# Volume per atom and density calculated for crystals of space group P4/mmm

The volume per atom and density shown here were obtained from HSE06 calculations in the unnamed code for 18 crystals of space group P4/mmm. The column with the mean atomic mass was added from the formulas and was not an output of the calculations.

| crystal | volume per atom (Å³) | density (g/cm³) | mean atomic mass (u) |
|---|---|---|---|
| In2SeS | 23.750 | 6.0 | 85.17 |
| Y3Zn2Ag | 23.430 | 6.0 | 84.22 |
| Ti3Zn2W | 15.760 | 8.0 | 76.37 |
| InSb2BrO4 | 15.708 | 6.6 | 62.78 |
| InCu2Au | 15.667 | 11.6 | 109.72 |
| NbAl6Mo | 15.257 | 4.8 | 43.84 |
| Ti2CoW | 14.876 | 9.4 | 84.63 |
| PtRh | 14.289 | 17.3 | 149.00 |
| Ti2Pb2O5 | 13.900 | 7.8 | 65.57 |
| AlCuPd2 | 13.690 | 9.2 | 75.84 |
| Al2PtRu | 13.494 | 10.8 | 87.53 |
| BaYFe2O5 | 12.794 | 6.0 | 46.44 |
| SrYFe2O5 | 12.390 | 5.5 | 40.91 |
| CaYFe2O5 | 12.147 | 4.9 | 35.63 |
| AlNi2Ge | 11.879 | 7.6 | 54.25 |
| Hf3TaN4 | 11.285 | 14.2 | 96.56 |
| Ca2Ni2O5 | 10.936 | 4.7 | 30.84 |
| HfNbMo2N4 | 10.478 | 10.3 | 64.92 |

Crystals with a higher mean atomic mass tended to have a higher density as well. The trend was broken by In2SeS and HfNbMo2N4: although the mean atomic mass of In2SeS (85.17 u) was higher than that of HfNbMo2N4 (64.92 u), its density (6.0 g/cm³) was lower than that of HfNbMo2N4 (10.3 g/cm³). The volume per atom explained why In2SeS was less dense than HfNbMo2N4 despite its heavier atoms: it was 23.750 Å³ for In2SeS against 10.478 Å³ for HfNbMo2N4. The series CaYFe2O5 4.9 g/cm³, SrYFe2O5 5.5 g/cm³, BaYFe2O5 6.0 g/cm³ replaced one element by the member below it in the same group, and each replacement raised the density.